I ran PBEsol+U calculations in SIESTA for 16 crystals that contain oxygen and collected their band gaps in the table below. Before these calculations, all structures had been relaxed with LDA. I derived the mean atomic mass from each formula. It is not an output of the calculations.

```
crystal           structure  mean atomic mass (u)  band gap (eV)
Sr2HfTiO6              I4/m                    50            3.1
MgP2O6                 C2/m                    20            5.1
Li2TaNbO6                R3                    38            3.5
TaNbO5                   Pm                    51            1.7
MgVPO6                   Cm                    22            2.4
BaTiO3     cubic perovskite                    47            2.2
TiSnSeO2               Pmm2                    56            0.0
MgV2O6                 C2/m                    25            2.7
Li2TaVO6                 R3                    34            2.6
VInPb2O6             P4/mmm                    68            0.0
CaTiSeO2               Pmm2                    40            1.7
TaVO5                    Pm                    45            0.7
InPb2SbO6            P4/mmm                    75            0.7
SrTiSeO2               Pmm2                    49            1.6
NbInPb2O6            P4/mmm                    72            0.9
Zr2HfTiO8              Pmm2                    45            3.2
```

The 3 crystals that contain lead have a mean band gap of 0.5 eV. For the others the mean is 2.3 eV. The data show an inverse link between mean atomic mass and band gap, although some crystals may not follow it. An example against the trend: Sr2HfTiO6 has a higher mean atomic mass than CaTiSeO2, 50 u compared with 40 u, and still a larger band gap, 3.1 eV compared with 1.7 eV.